Calculated minimum direct gap, ionisation energy and electron affinity for films that contain hafnium

The following 11 films that contain hafnium were calculated with LDA in SIESTA 5.4.2. The table gives their minimum direct gap, ionisation energy and electron affinity. All structures had previously been relaxed with PBEsol.

```
crystal,crystal structure,film,minimum direct gap (eV),ionisation energy (eV),electron affinity (eV)
HfSiC2(11-20),R3m,6.6 Å,0.800,3.9,3.100
Rb2CaHfSe4(010),C2/m,10.1 Å,0.204,4.0,3.779
RbHfAgTe3(010),P2_1/m,8.3 Å,1.216,4.7,3.595
Y2Hf2O7(010),C2/m,4.7 Å,3.328,5.1,1.851
HfPbO3(001),Pnma,8.7 Å,2.148,5.6,3.671
SrHfO3(100),Pnma,8.6 Å,3.679,6.0,2.285
HfTiSe4(110),I4_1/amd,6.2 Å,0.830,6.1,5.302
HfZn2SnO6(010),P2_1/c,5.4 Å,1.701,6.4,4.683
ZrHfO4(010),Pc,5.0 Å,3.428,7.4,4.044
HfO2(100),Pca2_1,7.8 Å,3.936,7.4,3.476
HfSiO4(110),I4_1/amd,9.3 Å,4.351,8.1,3.776
```

The largest and smallest values of minimum direct gap are found for HfSiO4(110) (4.351 eV) and Rb2CaHfSe4(010) (0.204 eV) respectively. There is a positive tendency: where the ionisation energy is higher, the minimum direct gap is usually larger. The tendency does not hold for HfTiSe4(110) and Y2Hf2O7(010). Although HfTiSe4(110) has a higher ionisation energy (6.1 eV against 5.1 eV), its minimum direct gap is smaller (0.830 eV against 3.328 eV). A further case concerns HfZn2SnO6(010) and SrHfO3(100). Here HfZn2SnO6(010) has the higher ionisation energy, 6.4 eV against 6.0 eV for SrHfO3(100), and its minimum direct gap (1.701 eV) is still smaller than that of SrHfO3(100) (3.679 eV). A mean minimum direct gap of 3.224 eV is found for the 7 crystals that contain oxygen. The other crystals average 0.762 eV.